## Crystals of three elements: estimated Vickers hardness and bulk modulus

The table below lists the estimated Vickers hardness and bulk modulus of 6 crystals of three elements, all calculated with CHGNet 0.3.0 in the chgnet package.

| crystal | structure | estimated Vickers hardness (GPa) | bulk modulus (GPa) |
|---|---|---|---|
| Ga4As3N | P-43m | 2 | 41.46 |
| GaAlSb2 | P-4m2 | 1 | 42.45 |
| Al2BAs3 | P3m1 | 2 | 63.33 |
| Ga2BAs3 | P3m1 | 2 | 79.10 |
| InAlN2 | P3m1 | 9 | 163.04 |
| SiGe3C4 | P-43m | 5 | 296.90 |

As a rule, though with exceptions, the estimated Vickers hardness is higher where the bulk modulus is higher. GaAlSb2 and Ga4As3N go against this. GaAlSb2 has the higher bulk modulus of the two (42.45 GPa against 41.46 GPa), yet its estimated Vickers hardness is lower: 1 GPa against 2 GPa.

The bulk modulus runs from 41.46 GPa for Ga4As3N up to 296.90 GPa for SiGe3C4. 3 of the crystals contain gallium. Their bulk modulus averages 54.34 GPa, while the others come to 174.42 GPa.